Data memo: basal-plane Drude plasma energy and Poisson's ratio of elemental crystals

The table lists the basal-plane Drude plasma energy and Poisson's ratio of 8 elemental crystals, calculated with r2SCAN in the unnamed plane-wave code.

```json
[
  {"crystal": "Al", "structure": "hcp", "basal-plane Drude plasma energy (eV)": 12.5, "Poisson's ratio": 0.3477},
  {"crystal": "Hf", "structure": "P6/mmm", "basal-plane Drude plasma energy (eV)": 3.6, "Poisson's ratio": 0.2423},
  {"crystal": "Lu", "structure": "hcp", "basal-plane Drude plasma energy (eV)": 3.4, "Poisson's ratio": 0.2332},
  {"crystal": "Ag", "structure": "P6_3/mmc", "basal-plane Drude plasma energy (eV)": 9.1, "Poisson's ratio": 0.3677},
  {"crystal": "Tc", "structure": "hcp", "basal-plane Drude plasma energy (eV)": 7.7, "Poisson's ratio": 0.3041},
  {"crystal": "Sc", "structure": "hcp", "basal-plane Drude plasma energy (eV)": 3.1, "Poisson's ratio": 0.2831},
  {"crystal": "Ti", "structure": "hcp", "basal-plane Drude plasma energy (eV)": 3.9, "Poisson's ratio": 0.3048},
  {"crystal": "Na", "structure": "hcp", "basal-plane Drude plasma energy (eV)": 6.1, "Poisson's ratio": 0.3301}
]
```

Most crystals with a higher Poisson's ratio also show a higher basal-plane Drude plasma energy. Compare Ag and Al. The Poisson's ratio is 0.3677 for Ag and 0.3477 for Al, and the basal-plane Drude plasma energy is 9.1 eV for Ag and 12.5 eV for Al. The crystal with the higher Poisson's ratio thus has the lower basal-plane Drude plasma energy, against the tendency. Tc and Ti have nearly the same Poisson's ratio (0.3041 and 0.3048) but clearly different basal-plane Drude plasma energies (7.7 eV and 3.9 eV).